### Formation energy, lattice parameter b and volume per atom of crystals of space group Pbcm that contain germanium, calculated values

The table below gives the formation energy, lattice parameter b and volume per atom of 12 crystals of space group Pbcm that contain germanium, as calculated with PBE in VASP 6.6.1. It should be understood that the mean atomic mass follows from the formula and is not a calculated result.

| crystal | formation energy (eV/atom) | b (Å) | volume per atom (Å³) | mean atomic mass (u) |
|---|---|---|---|---|
| MnFe2Ge2 | -0.02 | 7.09 | 13.36 | 62.4 |
| TaCo2Ge2 | -0.22 | 6.95 | 13.47 | 88.8 |
| NbFe2Ge2 | -0.18 | 7.27 | 13.91 | 70.0 |
| HfCo2SiGe | -0.57 | 6.99 | 13.56 | 79.4 |
| Y3Co2Ge2 | -0.63 | 7.69 | 19.52 | 75.7 |
| HfCrFeGe2 | -0.32 | 7.27 | 14.40 | 86.3 |
| Er3Ni2GeP | -0.88 | 7.56 | 18.28 | 103.3 |
| SmDy2Mn2Ge2 | -0.42 | 7.68 | 21.40 | 104.4 |
| Er2YMn2Ge2 | -0.44 | 7.57 | 20.72 | 96.9 |
| PrEr2Co2Ge2 | -0.57 | 7.76 | 19.91 | 105.5 |
| Tb3Fe2SiGe | -0.49 | 7.81 | 19.73 | 98.5 |
| Sr3Cr2Ge2 | -0.04 | 8.71 | 27.78 | 73.2 |

In general, a larger volume per atom is accompanied by a larger lattice parameter b, though the relation is not strict. Compare SmDy2Mn2Ge2 and Tb3Fe2SiGe: the volume per atom is larger for SmDy2Mn2Ge2 (21.40 Å³ against 19.73 Å³), whereas the lattice parameter b of SmDy2Mn2Ge2 is smaller (7.68 Å against 7.81 Å). This does not follow the tendency. Taking separately the 4 crystals that contain iron, one obtains a mean volume per atom of 15.35 Å³. The remaining crystals give 19.33 Å³. Some of these crystals exist only on paper, and calculations of this type do not indicate whether all of them can be produced.